Table of density and volume per atom for crystals that contain potassium

Using UPET with PET-OMat-S, I obtained density and volume per atom for 10 crystals that contain potassium. These are listed in the table.

```
crystal	density (g/cm³)	volume per atom (Å³)
KTi2BiO6 (P4/mmm)	6.01	12.152
K2TaNbO6 (Fm-3m)	5.64	13.201
K2TaNbO6 (Pm)	5.56	13.381
KBa2AsBr2 (P-6m2)	3.82	39.713
Rb3KSe2Br12 (P-4m2)	3.67	35.467
KInS2 (R-3m)	3.67	24.662
K2Ge2CS (P3m1)	3.47	21.366
KNbS3 (cubic perovskite)	3.24	23.382
K2SnAs2S6 (P-3)	3.04	26.770
K3I2Br (P-3m1)	2.88	43.378
```

I find the highest density for KTi2BiO6 (6.01 g/cm³) and the lowest for K3I2Br (2.88 g/cm³). Sorting by density shows a tendency: the crystals with a higher density mostly have a smaller volume per atom. KBa2AsBr2 and KNbS3 are an exception. KBa2AsBr2 has the higher density (3.82 g/cm³ against 3.24 g/cm³). Yet its volume per atom is larger, at 39.713 Å³ against 23.382 Å³. Why is KBa2AsBr2 denser than KNbS3 when its volume per atom is larger? Its atoms are heavier on average, at 91.4 u compared with 45.6 u, and density is mean atomic mass over volume per atom.